Outward shift of the neighbours and maximum shift of a host atom across zinc vacancies

This table holds calculated values of the outward shift of the neighbours and maximum shift of a host atom for 11 zinc vacancies. The calculations were done in VASP at the PBE level.

<table>
<tr><th>crystal</th><th>crystal structure</th><th>defect</th><th>mean outward shift of neighbours (Å)</th><th>max. shift of a host atom (Å)</th></tr>
<tr><td>Zn4S3O</td><td>P-43m</td><td>Zn vacancy, cell of 31 atoms</td><td>0.036</td><td>0.352</td></tr>
<tr><td>ZnCd2Te3</td><td>P3m1</td><td>Zn vacancy (site 2 of 2), cell of 35 atoms</td><td>−0.034</td><td>0.318</td></tr>
<tr><td>ZnCd3Te2Se2</td><td>Cmm2</td><td>Zn vacancy, cell of 31 atoms</td><td>−0.117</td><td>0.260</td></tr>
<tr><td>MgZn2CdTe2Se2</td><td>Cmm2</td><td>Zn vacancy, cell of 31 atoms</td><td>−0.103</td><td>0.250</td></tr>
<tr><td>MgZn5O6</td><td>R3</td><td>Zn vacancy (site 3 of 3), cell of 23 atoms</td><td>0.232</td><td>0.245</td></tr>
<tr><td>Zn3TeSeS</td><td>P3m1</td><td>Zn vacancy (next to 3 S and 1 Se), cell of 35 atoms</td><td>0.097</td><td>0.213</td></tr>
<tr><td>Mg2ZnCdO4</td><td>P4mm</td><td>Zn vacancy, cell of 31 atoms</td><td>0.173</td><td>0.199</td></tr>
<tr><td>ZnHgS2</td><td>P3m1</td><td>Zn vacancy (site 2 of 3), cell of 35 atoms</td><td>0.119</td><td>0.166</td></tr>
<tr><td>ZnHg2S3</td><td>P3m1</td><td>Zn vacancy, cell of 23 atoms</td><td>0.016</td><td>0.160</td></tr>
<tr><td>MgZn2CdSe4</td><td>P-42m</td><td>Zn vacancy, cell of 31 atoms</td><td>−0.051</td><td>0.113</td></tr>
<tr><td>ZnGeN2</td><td>R3m</td><td>Zn vacancy, cell of 27 atoms</td><td>0.032</td><td>0.090</td></tr>
</table>

Knowing the maximum shift of a host atom of a crystal here tells us little about its outward shift of the neighbours. Averaged over the 4 crystals that contain tellurium, the maximum shift of a host atom is 0.260 Å, compared with 0.189 Å for the remaining crystals. Among these crystals, the Zn vacancy in Zn4S3O has the largest maximum shift of a host atom, at 0.352 Å, and the Zn vacancy in ZnGeN2 the smallest maximum shift of a host atom, at 0.090 Å.